This table holds shear modulus, longitudinal speed of sound and Poisson's ratio for 14 crystals that contain lithium. The calculations used PET-MAD-S 1.6 as implemented in UPET.

```
crystal             structure  shear modulus (GPa)  longitudinal speed of sound (km/s)  Poisson's ratio
LiInTe2                  P3m1                 8.97                               2.735            0.332
Na5Li                   P-3m1                 3.24                               3.706            0.336
Li2MoGeSe6                R-3                19.97                               3.708            0.316
Na5LiBr2Cl4                C2                14.77                               4.205            0.262
LiCu2SbS4               I-42m                23.42                               4.709            0.318
Li4IN                    R-3m                23.00                               4.755            0.241
BaNaLi4Si2               Pmm2                18.48                               4.781            0.221
BaLiH3       cubic perovskite                42.08                               4.869            0.073
Li4La4Si5Ge                Cm                40.52                               5.082            0.227
LiNbP2                   R-3m                33.12                               5.296            0.286
Li2AlRh                 F-43m                38.54                               5.445            0.298
Li2ClF                 P4/mmm                29.46                               6.119            0.222
LiScNCl                   R3m                45.06                               6.711            0.249
LiAl                    Fd-3m                38.13                               7.389            0.175
```

Where the longitudinal speed of sound is higher, the shear modulus is usually higher too. Li2ClF and BaLiH3 break the trend. With 6.119 km/s, the longitudinal speed of sound of Li2ClF is higher than the 4.869 km/s of BaLiH3. The shear modulus of Li2ClF is lower, though: 29.46 GPa against 42.08 GPa. These results say nothing about whether all the crystals can be made. Some exist only in calculations.